A table of band gap on the k-point mesh, volume per atom, maximum atomic spin moment and lattice parameter c for crystals of space group P4_2/mnm that contain fluorine

The table lists the calculated band gap on the k-point mesh, volume per atom, maximum atomic spin moment and lattice parameter c of 9 crystals of space group P4_2/mnm that contain fluorine, obtained at the PBE+U level with VASP 6.6.1. Gaps under 0.1 eV are given as zero.

```
crystal  gap on the k-point mesh (eV)  volume per atom (Å³)  max. spin moment of an atom (μB)   c (Å)
NiCu2F6                           0.0                 11.69                               1.8   9.402
Mn2CuF6                           0.0                 12.97                               4.6   9.951
Fe2SnF6                           3.6                 14.84                               3.8  10.350
MnHg2F6                           0.3                 16.23                               4.7  10.784
CrAu2F6                           0.0                 15.30                               2.9  10.686
TlNi2F6                           0.0                 13.84                               1.8   9.896
Mn2HgF6                           1.5                 14.95                               4.7  10.387
Zn2FeF6                           2.1                 12.40                               3.8   9.710
Li2VF6                            2.2                 11.03                               1.0   9.115
```

At one end of the range was MnHg2F6, with a lattice parameter c of 10.784 Å. At the other was Li2VF6, with 9.115 Å. Crystals with a larger volume per atom mostly had a larger lattice parameter c as well. The tendency did not hold for TlNi2F6 and Mn2CuF6. Although TlNi2F6 had the larger volume per atom, 13.84 Å³ against 12.97 Å³, its lattice parameter c was smaller (9.896 Å against 9.951 Å). Averaged over the 3 crystals that contain manganese, the lattice parameter c came to 10.374 Å. For the others it was 9.860 Å.